**Crystals that contain tin: volume per atom and density**

This table summarises the volume per atom and density of 9 crystals that contain tin. The values are not measured but were calculated with PBEsol in CP2K 2026.2. The mean atomic mass given in the table is not a result of the calculations but follows directly from the formula.

| crystal | mean atomic mass (u) | volume per atom (Å³) | density (g/cm³) |
|---|---|---|---|
| Si3GeSn2 (Imm2) | 65.72 | 25.48 | 4.3 |
| Si5Sn3C4 (Pm) | 45.38 | 16.31 | 4.6 |
| SnS (rock salt) | 75.38 | 24.70 | 5.1 |
| GeSn3C2 (C222_1) | 75.46 | 20.33 | 6.2 |
| ZnSnN2 (P3m1) | 53.03 | 13.98 | 6.3 |
| GeSn2Pb3 (Imm2) | 155.27 | 37.62 | 6.9 |
| Cd2GeSnO6 (R3) | 51.22 | 11.84 | 7.2 |
| Ge2SnPb5C2 (R3m) | 132.40 | 25.89 | 8.5 |
| CoSn (CsCl type) | 88.82 | 15.88 | 9.3 |

In general, the volume per atom increases with the mean atomic mass, although the correspondence is not strict. CoSn departs from this tendency. Its mean atomic mass is higher than that of Si3GeSn2 (88.82 u against 65.72 u), yet its volume per atom is smaller (15.88 Å³ against 25.48 Å³).